Computed mean nearest-neighbour distance and minimum direct gap of crystals that contain germanium

We look at 7 crystals that contain germanium in this table. The mean nearest-neighbour distance and minimum direct gap were calculated with r2SCAN, using VASP 6.6.1. Mean atomic mass comes straight from the chemical formula, not from the calculations.

```
crystal,mean nearest-neighbour distance (Å),minimum direct gap (eV),mean atomic mass (u)
SiGe (wurtzite),2.40,0.78,50
Ge6Te3Se2S (C2/m),2.82,0.30,84
Ge3Sn2Te3S2 (Cm),2.71,0.71,90
SiGe5N8 (Pm),1.80,3.01,36
Si4Ge (I-4m2),2.37,0.71,37
TiSi2GeO8 (P3),1.64,4.96,25
GeSiC2 (P6_3mc),1.91,4.06,31
```

Crystals with a larger minimum direct gap tend to have a smaller mean nearest-neighbour distance. Compare SiGe with Si4Ge. The minimum direct gap is 0.78 eV for SiGe and 0.71 eV for Si4Ge. By the tendency, you would expect the opposite of what we find: the mean nearest-neighbour distance of SiGe is larger, 2.40 Å against 2.37 Å.